What we had here were 15 films that contain tellurium, and for each of them we calculated the band gap, ionisation energy and electron affinity with LDA, using SIESTA. Before any of this, the crystal structures had been relaxed with PBEsol.

```
crystal          crystal structure    film  band gap (eV)  ionisation energy (eV)  electron affinity (eV)
MgTe(11-20)               wurtzite   6.8 Å            2.7                    5.92                     3.2
Mg5TeS4(100)                 I-4m2   6.2 Å            1.8                    5.11                     3.3
Mg2TeS(11-20)                 P3m1   8.6 Å            2.6                    5.87                     3.3
Mg4TeSe3(010)                   Cm   6.5 Å            2.7                    6.08                     3.4
Zn4CdTe5(11-20)                R3m   8.7 Å            1.9                    5.37                     3.5
Hg3Te2Se(11-20)               P3m1   4.5 Å            1.6                    5.32                     3.7
PbTe(001)                rock salt  12.9 Å            1.0                    4.77                     3.7
Pb2TeS(11-20)                 R-3m   8.7 Å            1.0                    4.84                     3.8
Hg4TeSeS2(010)                  Cm   4.3 Å            1.6                    5.46                     3.8
Al2TeC(11-20)                  R3m  10.8 Å            0.5                    4.59                     4.1
Cd2TeSe(11-20)                P3m1  13.3 Å            1.2                    5.51                     4.4
Ge2TeS(010)                     Cm   6.0 Å            0.6                    4.97                     4.4
BeTe(110)              zinc blende   6.0 Å            1.1                    5.69                     4.6
CdCu2SiTe4(100)              I-42m  15.2 Å            0.6                    5.30                     4.7
TeSe5(100)                      C2  21.1 Å            0.4                    5.65                     5.2
```

Among the 4 crystals that contain magnesium, the average band gap was 2.5 eV, against 1.0 eV among all the others. As a tendency rather than a strict rule, the crystals with the larger band gaps had the smaller electron affinities.

One exception was BeTe(110) against Al2TeC(11-20). BeTe(110) had the larger band gap (1.1 eV against 0.5 eV), yet its electron affinity was larger, 4.6 eV against 4.1 eV. We saw the same thing again with Cd2TeSe(11-20) and PbTe(001). Of the two, Cd2TeSe(11-20) had the larger band gap (1.2 eV versus 1.0 eV), and still it had the larger electron affinity, 4.4 eV versus 3.7 eV.